Calculated longitudinal speed of sound, minimum optical phonon frequency and transverse speed of sound of crystals that contain platinum

We begin with a table of 17 crystals that contain platinum and their longitudinal speed of sound, minimum optical phonon frequency and transverse speed of sound. The values come from calculations with PET-MAD-S 1.6, carried out in UPET 0.3.1.

<table>
<tr><th>crystal</th><th>structure</th><th>longitudinal speed of sound (km/s)</th><th>min. optical phonon at Γ (cm⁻¹)</th><th>transverse speed of sound (km/s)</th></tr>
<tr><td>Cs2PtH3F3</td><td>Fmm2</td><td>2.4</td><td>68.8</td><td>1.2</td></tr>
<tr><td>PtSnTe4</td><td>Imma</td><td>2.6</td><td>45.0</td><td>1.5</td></tr>
<tr><td>PtReTe2S2</td><td>Imm2</td><td>2.8</td><td>45.6</td><td>1.3</td></tr>
<tr><td>Au3Pt</td><td>Cu3Au type</td><td>3.1</td><td>88.0</td><td>1.3</td></tr>
<tr><td>La3Pt3As4</td><td>I-43d</td><td>3.8</td><td>48.4</td><td>2.0</td></tr>
<tr><td>PtSnS4</td><td>Imma</td><td>4.0</td><td>74.1</td><td>2.3</td></tr>
<tr><td>Cu2AgPt</td><td>Pmm2</td><td>4.0</td><td>88.0</td><td>1.9</td></tr>
<tr><td>CdPd2Pt</td><td>C2/m</td><td>4.0</td><td>81.7</td><td>1.8</td></tr>
<tr><td>PtSbAs</td><td>P2_13</td><td>4.3</td><td>79.6</td><td>2.5</td></tr>
<tr><td>TiPtGe2</td><td>Pmn2_1</td><td>4.5</td><td>71.0</td><td>2.4</td></tr>
<tr><td>PtWGe2</td><td>Heusler</td><td>4.6</td><td>127.4</td><td>2.2</td></tr>
<tr><td>Ti3PtS8</td><td>R-3m</td><td>4.6</td><td>-55.8</td><td>2.7</td></tr>
<tr><td>Ti4PdPt3Sn4</td><td>P-43m</td><td>4.7</td><td>77.2</td><td>2.4</td></tr>
<tr><td>AgPtW3Mo3</td><td>Pmmm</td><td>4.7</td><td>93.2</td><td>2.3</td></tr>
<tr><td>PtIrW2</td><td>Pmm2</td><td>4.8</td><td>80.2</td><td>2.7</td></tr>
<tr><td>TiAl2Pt</td><td>P3m1</td><td>5.0</td><td>85.5</td><td>2.6</td></tr>
<tr><td>TiPtMo2</td><td>P4_2/mmc</td><td>5.1</td><td>56.8</td><td>2.5</td></tr>
</table>

On average, the transverse speed of sound is 2.5 km/s for the 5 crystals that contain titanium and 1.9 km/s for the rest. There is a tendency in the table for the transverse speed of sound to be higher where the longitudinal speed of sound is higher.

We should not read too much into this tendency. For AgPtW3Mo3 the longitudinal speed of sound is 4.7 km/s and for PtSbAs it is 4.3 km/s, so AgPtW3Mo3 has the higher longitudinal speed of sound. Its transverse speed of sound, however, is lower, at 2.3 km/s against 2.5 km/s. A further exception is TiPtMo2 compared with Ti3PtS8: its longitudinal speed of sound is higher (5.1 km/s against 4.6 km/s), yet its transverse speed of sound is lower (2.5 km/s against 2.7 km/s). When reading the phonon frequencies in the table, keep in mind that a negative number marks an imaginary frequency. A structure with an imaginary frequency is not stable in that form.